### The minimum optical phonon frequency, maximum zone-centre phonon frequency without LO shift and volume per atom of crystals of three elements

The table lists the minimum optical phonon frequency, maximum zone-centre phonon frequency without LO shift and volume per atom of 15 crystals of three elements, calculated with r2SCAN in the unnamed code.

```
crystal,structure,min. optical phonon at Γ (cm⁻¹),"max. phonon at Γ, no LO shift (cm⁻¹)",volume per atom (Å³)
NaAlTe2,I-42d,40.31,329.70,33.9
Al4Sb3As,Amm2,55.59,355.60,27.7
RbInS2,I4/mcm,62.28,337.06,27.7
MgCdSe2,R3m,45.10,280.67,27.5
ZnCd2Se3,P3m1,31.13,219.29,26.7
KLuS2,R-3m,100.56,286.40,24.7
Si2GeSn,Pm,46.78,458.60,24.2
Si2Ge3C,I-4m2,100.49,551.06,18.0
LiScS2,R-3m,180.26,371.88,17.9
TiAl2Rh,P4/mmm,151.07,395.16,14.7
NiPtSi2,Pmc2_1,74.69,409.95,13.5
YGaN2,P4/mmm,-282.50,568.36,12.6
YSc2N3,I4/mmm,85.57,604.24,12.6
Ta3Mo3N4,P4mm,74.07,612.97,11.6
Sc3HfN4,Pm-3m,198.36,549.08,11.4
```

- The largest volume per atom belongs to NaAlTe2, at 33.9 Å³. The smallest volume per atom belongs to Sc3HfN4, at 11.4 Å³.
- There is a general trend in the table. When the volume per atom is larger, the maximum zone-centre phonon frequency without LO shift is in most cases lower.
- Not every pair follows the tendency. NaAlTe2 has the larger volume per atom (33.9 Å³, compared with 26.7 Å³ for ZnCd2Se3), yet its maximum zone-centre phonon frequency without LO shift is higher (329.70 cm⁻¹, compared with 219.29 cm⁻¹).
- A mean volume per atom of 12.1 Å³ is found for the 4 crystals that contain nitrogen, against 23.3 Å³ for the remaining ones.

The phonon frequencies in the table follow one convention: a negative number stands for an imaginary frequency, and an imaginary frequency means that the structure is unstable in this form.